The 10 indium vacancies in crystals that contain oxygen in the table below were calculated with PBEsol in Quantum ESPRESSO, and for each we give the maximum gap near the Fermi level, maximum shift of a host atom and maximum atomic spin moment.

```
crystal    crystal structure                                      defect  max. gap near the Fermi level (eV)  max. shift of a host atom (Å)  max. spin moment of an atom (μB)
Al3InO6                   R3                In vacancy, cell of 39 atoms                                 3.6                            0.2                              0.41
ScInO3                   R-3                In vacancy, cell of 39 atoms                                 3.1                            0.3                              0.46
LiTi2InO6                 R3                In vacancy, cell of 39 atoms                                 3.1                            0.4                              0.37
ScGaIn2O6                 R3  In vacancy (site 2 of 2), cell of 39 atoms                                 2.4                            0.3                              0.38
AlInO3              P6_3/mmc                In vacancy, cell of 29 atoms                                 2.4                            0.2                              0.29
ScZnInO4                 R3m                In vacancy, cell of 27 atoms                                 2.2                            0.3                              0.45
AlGaIn2O6                 R3  In vacancy (site 2 of 2), cell of 39 atoms                                 1.9                            0.4                              0.40
AlIn3O6                   R3  In vacancy (site 2 of 3), cell of 39 atoms                                 1.5                            0.4                              0.41
In2O3                   Ia-3  In vacancy (site 2 of 2), cell of 39 atoms                                 1.2                            0.2                              0.27
GaInCdO4                 R3m                In vacancy, cell of 27 atoms                                 0.9                            0.3                              0.42
```

Of all the entries, the In vacancy in Al3InO6 reaches the largest maximum gap near the Fermi level (3.6 eV), while the In vacancy in GaInCdO4 has the smallest maximum gap near the Fermi level (0.9 eV). Knowing the maximum shift of a host atom of a crystal in this set says little about its maximum gap near the Fermi level.